# Calculated formation energy, band gap, volume per atom and lattice parameter c for crystals with the wurtzite structure that contain selenium

Values of formation energy, band gap, volume per atom and lattice parameter c for 6 crystals with the wurtzite structure that contain selenium are given below. They were computed with VASP using r2SCAN.

| crystal | formation energy (eV/atom) | band gap (eV) | volume per atom (Å³) | c (Å) |
|---|---|---|---|---|
| HgSe | -0.24 | 0.000 | 29.73 | 7.16 |
| YSe | -1.50 | 0.000 | 31.84 | 8.19 |
| PdSe | -0.12 | 0.000 | 21.97 | 7.26 |
| ZnSe | -0.84 | 1.923 | 22.74 | 6.57 |
| MgSe | -1.48 | 3.338 | 26.19 | 6.81 |
| CdSe | -0.75 | 1.088 | 28.93 | 7.08 |

Series with one element changing down a group: ZnSe 1.923 eV, CdSe 1.088 eV, HgSe 0.000 eV. Band gap falls monotonically. The data show a general tendency for lattice parameter c to fall as band gap rises. MgSe and ZnSe do not follow this tendency. The band gap of MgSe is larger (3.338 eV vs. 1.923 eV), yet its lattice parameter c is larger than that of ZnSe (6.81 Å vs. 6.57 Å).